Below are the volume per atom and band gap of 8 crystals of space group Pmm2. All values come from calculations with PBE in Quantum ESPRESSO.

```
crystal     volume per atom (Å³)  band gap (eV)
AlInSbP                   27.966          0.157
AlGaSbP                   25.152          0.237
PdPtS2                    19.170          0.000
Zr2HfTiSi4                17.360          0.000
Zr3Ti5Si8                 16.148          0.000
Sr2ZrHfO6                 14.476          3.567
FeNiPdPt                  13.660          0.000
AlGaIn2N4                 13.043          0.404
```

No clear connection between the volume per atom and the band gap can be read from this table.

The densities are slightly too low as a rule, since PBE usually gives volumes slightly larger than measured.